This table holds 10 films that contain sulfur. The electron affinity, band gap and ionisation energy shown for each were calculated with r2SCAN+rVV10 in VASP 6.6.1. For the structures themselves I relied on a prior relaxation with PBEsol.

| crystal | crystal structure | film | electron affinity (eV) | band gap (eV) | ionisation energy (eV) |
|---|---|---|---|---|---|
| Cu2SnS3(010) | Cc | 11.4 Å | 4.81 | 0.3 | 5.08 |
| MgZn4S5(100) | I-4 | 4.3 Å | 4.11 | 2.5 | 6.64 |
| Ge3TeSeS(010) | Cm | 4.0 Å | 3.92 | 1.2 | 5.08 |
| Li2Ga2SeS3(11-20) | – | 8 Å, Se at the surface | 3.89 | 2.4 | 6.29 |
| Sc2S3(010) | C2/m | 5.5 Å | 3.71 | 1.8 | 5.53 |
| GaAgSeS(010) | Cc | 4.1 Å | 3.64 | 2.7 | 6.33 |
| PbS(110) | rock salt | 12.5 Å | 3.33 | 1.3 | 4.63 |
| Mg5TeS4(100) | I-4m2 | 8.3 Å | 2.97 | 2.4 | 5.34 |
| BaCaSn2S4(010) | – | 12 Å, Ca at the surface | 2.43 | 2.1 | 4.52 |
| RbSO2F(001) | P2_1/m | 20.4 Å | 2.12 | 4.4 | 6.56 |

A higher ionisation energy tends to come with a larger band gap here, although the pattern is not strict. Among the exceptions I count Cu2SnS3(010) and BaCaSn2S4(010). Here the crystal with the higher ionisation energy, Cu2SnS3(010) (5.08 eV against 4.52 eV), has the smaller band gap (0.3 eV against 2.1 eV). MgZn4S5(100) and RbSO2F(001) have nearly the same ionisation energy (6.64 eV and 6.56 eV) but clearly different band gaps (2.5 eV and 4.4 eV).